### Data on films that contain tin: surface energy and work function

Each of the 11 films that contain tin below appears with its surface energy and work function, computed with PBEsol in VASP.

```
crystal          crystal structure    film  surface energy (J/m²)  work function (eV)
Mg2SiSnN4(100)                 I-4   7.1 Å                  2.982                 5.4
SnPb(11-20)                   R-3m   6.8 Å                  0.334                 3.9
PdSn(100)                     Pnma   6.1 Å                  1.274                 4.3
NiSn(001)                     Pnma   8.7 Å                  1.198                 4.2
In3Sn(010)                      Cm  11.0 Å                  0.323                 4.0
CuAgSn(001)                 I4/mmm  19.9 Å                  0.852                 4.6
Mg2Sn(110)            antifluorite  11.9 Å                  0.685                 3.9
Ag2PdSn(100)                  Pmmn   7.0 Å                  0.953                 4.6
Si2Sn(100)                  I4/mmm   5.0 Å                  0.562                 4.4
AuPdSn6Bi2(001)                 P2  11.7 Å                  0.430                 4.0
Si3GeSnC3(010)                  Cm   3.4 Å                  1.460                 4.8
```

Where the surface energy is higher, the work function is in most cases larger too. This does not hold for PdSn(100) and CuAgSn(001). The surface energy of PdSn(100) is higher (1.274 J/m² against 0.852 J/m²), while its work function is smaller (4.3 eV against 4.6 eV). Taking only the 3 crystals that contain silicon, the mean surface energy comes to 1.668 J/m². The remaining crystals give 0.756 J/m².